# Computed formation energy, volume per atom and density of states near the Fermi level in crystals of space group P-6m2 that contain copper

Each of the 16 crystals of space group P-6m2 that contain copper below was calculated with r2SCAN in the unnamed code, and the table gives the resulting formation energy, volume per atom and density of states near the Fermi level.

| crystal | formation energy (eV/atom) | volume per atom (Å³) | DOS within 0.2 eV of the Fermi level (states/eV per atom) |
|---|---|---|---|
| Sr2NiCuSb2 | -0.777 | 25.75 | 0.5 |
| Sr2NiCuAs2 | -0.913 | 21.92 | 0.5 |
| Sr2NiCuP2 | -0.955 | 20.25 | 0.4 |
| In3Cu4Au | 0.189 | 17.57 | 0.3 |
| Cu3Au3Sn2 | 0.047 | 16.99 | 0.3 |
| Cu3Ag3Sn2 | 0.113 | 16.57 | 0.3 |
| Cu3Pd3Sn2 | -0.246 | 15.16 | 0.4 |
| TiNbCu2 | 0.209 | 14.68 | 1.0 |
| TiCu2Mo | 0.266 | 13.95 | 0.9 |
| InCu6Sn | 0.009 | 13.94 | 0.3 |
| Ni3CuSn2 | -0.010 | 13.94 | 0.4 |
| Cu3Pt | -0.057 | 12.73 | 0.3 |
| Co3Cu5 | 0.391 | 12.44 | 0.6 |
| AlCu3 | -0.059 | 12.32 | 0.2 |
| Al2Ni3Cu | -0.389 | 11.55 | 0.5 |
| MgCuO2 | -1.756 | 10.82 | 0.4 |

Sorted by formation energy, the crystals show no clear pattern in their densities of states near the Fermi level. No crystal here has a formation energy above that of Co3Cu5, which is 0.391 eV/atom, and none has one below that of MgCuO2, which is -1.756 eV/atom.